### Computed volume per atom, bulk modulus, formation energy and shear modulus for crystals of space group C2/m

Below are the volume per atom, bulk modulus, formation energy and shear modulus of 9 crystals of space group C2/m, obtained from PET-OMat-S calculations in UPET 0.3.1.

| crystal | volume per atom (Å³) | bulk modulus (GPa) | formation energy (eV/atom) | shear modulus (GPa) |
|---|---|---|---|---|
| Zn2CdC3N6 | 11.88 | 95.2 | −0.048 | 28.6 |
| AlCo2Ni | 11.39 | 167.2 | −0.211 | 64.2 |
| GeSn4PbTe6 | 32.36 | 36.6 | −0.270 | 21.3 |
| ScIn7N8 | 12.88 | 153.2 | −0.010 | 90.5 |
| YSc6AlN8 | 11.63 | 189.0 | −1.782 | 138.1 |
| YAl4N5 | 9.93 | 148.5 | −1.220 | 108.8 |
| Fe2Ni3 | 11.13 | 157.5 | −0.022 | 74.0 |
| CaHfNi4Si4 | 14.35 | 140.6 | −0.684 | 63.0 |
| ZrHf2C2N | 12.42 | 237.7 | −1.319 | 171.3 |

Ordered by shear modulus, the crystals fall roughly into the same order of bulk modulus. Compared with AlCo2Ni, YAl4N5 has a higher shear modulus (108.8 GPa against 64.2 GPa) but a lower bulk modulus (148.5 GPa against 167.2 GPa), contrary to the trend.